Crystals that contain iodine: formation energy, effective hole mass and band gap

For 11 crystals that contain iodine, the formation energy, effective hole mass and band gap were calculated with PBE+D3(BJ) in ABINIT 10.8.3. The values are given below.

```
crystal           formation energy (eV/atom)  hole mass (mₑ)  band gap (eV)
Zn2PI (P3m1)                         −0.3476             0.2          0.838
Mg2PI (P3m1)                         −0.6895             0.5          1.242
HgIBr (P-4m2)                        −0.5982             0.5          0.871
MgI2 (CdI2 type)                     −1.3873             0.7          3.489
Mg4I3Br5 (Cm)                        −1.5958             0.7          3.658
Mg4I7Br (P3m1)                       −1.4306             0.7          3.494
Mg4I5Br3 (Cm)                        −1.5095             0.7          3.642
ZnPbI4 (P3m1)                        −0.8317             0.8          1.395
InAgI4 (P2/m)                        −0.6823             0.8          0.506
HgPbI4 (P3m1)                        −0.7421             0.8          1.168
CdPbI4 (P3m1)                        −0.9092             1.0          1.909
```

The formation energy ranges from −1.5958 eV/atom for Mg4I3Br5 to −0.3476 eV/atom for Zn2PI. Where the band gap is larger, the formation energy is mostly lower. An exception is Zn2PI: its band gap is larger than that of InAgI4 (0.838 eV against 0.506 eV), yet its formation energy is higher (−0.3476 eV/atom against −0.6823 eV/atom). A mean formation energy of −1.3225 eV/atom is found for the 5 crystals that contain magnesium, against −0.6852 eV/atom for the rest.

With PBE+D3(BJ), calculated band gaps usually come out smaller than measured values.